Below are the band gap and effective electron mass of 19 crystals of space group P4/mmm. They come from LAK calculations in VASP 6.6.1. Before these calculations, all structures had been relaxed with r2SCAN. The mean atomic mass is not a calculated result. It follows from the formula.

\begin{tabular}{lrrr}
\hline
crystal & band gap (eV) & mean atomic mass (u) & electron mass (mₑ) \\
\hline
Cs2GeSnBr6 & 0.326 & 93.66 & 0.15 \\
BaMgSn2O6 & 2.379 & 49.50 & 0.24 \\
BaSn2PbO6 & 2.226 & 67.79 & 0.26 \\
Ba3HfSn2O9 & 2.604 & 64.79 & 0.29 \\
Sr3Hf2SnO9 & 4.101 & 58.84 & 0.45 \\
LaAl2BiO6 & 3.709 & 49.78 & 0.46 \\
KHf2BiO6 & 2.769 & 70.11 & 0.48 \\
BaCaHf2O6 & 4.463 & 63.04 & 0.51 \\
LaLuAl2O6 & 3.883 & 46.38 & 0.52 \\
LaYAl2O6 & 3.820 & 37.78 & 0.52 \\
BaCaZr2O6 & 3.960 & 45.59 & 0.54 \\
RbNaF2 & 5.261 & 36.61 & 0.54 \\
La2MgGeO6 & 3.704 & 47.07 & 0.55 \\
La2MgSiO6 & 3.808 & 42.62 & 0.57 \\
SrCaTi2O6 & 2.506 & 31.94 & 0.63 \\
BaCaTi2O6 & 2.449 & 36.91 & 0.65 \\
SrZrAl2O6 & 2.188 & 32.88 & 0.67 \\
CaTi2PbO6 & 2.544 & 43.90 & 0.70 \\
Sr3HfTi2O9 & 2.407 & 45.41 & 0.71 \\
\hline
\end{tabular}

Sr3HfTi2O9 has the largest effective electron mass, 0.71 mₑ. Cs2GeSnBr6 has the smallest effective electron mass, 0.15 mₑ. The mean atomic mass largely runs against the effective electron mass. Crystals with a larger effective electron mass mostly show a lower mean atomic mass. An exception is KHf2BiO6. Its effective electron mass of 0.48 mₑ is larger than the 0.24 mₑ of BaMgSn2O6. Its mean atomic mass of 70.11 u is higher than the 49.50 u of BaMgSn2O6. Sr3HfTi2O9 and RbNaF2 also break the trend. Sr3HfTi2O9 has the larger effective electron mass (0.71 mₑ vs. 0.54 mₑ), yet its mean atomic mass is higher than that of RbNaF2 (45.41 u vs. 36.61 u). For the 5 crystals that contain tin, the effective electron mass averages 0.28 mₑ. The remaining crystals average 0.57 mₑ. BaCaHf2O6 and LaYAl2O6 nearly match in effective electron mass: 0.51 mₑ against 0.52 mₑ. In mean atomic mass they do not: 63.04 u against 37.78 u.